Each row holds one of 7 films that contain indium, together with its band gap, ionisation energy and electron affinity. The values come from rVV10 calculations run in VASP. For the crystal structures, a prior relaxation with PBEsol was used.

\begin{tabular}{lrrrrr}
\hline
crystal & crystal structure & film & band gap (eV) & ionisation energy (eV) & electron affinity (eV) \\
\hline
In3BiSb2(10-10) & – & 12 Å, Bi at the surface & 0.3 & 4.2 & 3.90 \\
Cs2RbIn3Te6(101) & – & 8 Å, Cs at the surface & 1.3 & 4.5 & 3.21 \\
RbInTe2(101) & – & 8 Å, Rb at the surface & 1.3 & 4.7 & 3.37 \\
RbK2In3Te6(101) & – & 8 Å, K at the surface & 1.3 & 4.8 & 3.52 \\
In2SbP(11-20) & – & 9 Å, Sb at the surface & 0.8 & 4.9 & 4.09 \\
RbIn3Au2Te6(101) & – & 8 Å, Au at the surface & 1.1 & 5.3 & 4.13 \\
AlGaInN3(001) & P2\_1 & 14.7 Å & 1.5 & 6.3 & 4.74 \\
\hline
\end{tabular}

At the top end of the ionisation energy range stands AlGaInN3(001) with 6.3 eV. The bottom end is In3BiSb2(10-10) with 4.2 eV. A higher ionisation energy usually goes with a larger electron affinity in this table, with some exceptions. Not every pair follows this. RbInTe2(101) has a higher ionisation energy than In3BiSb2(10-10), 4.7 eV against 4.2 eV, yet its electron affinity is smaller: 3.37 eV against 3.90 eV.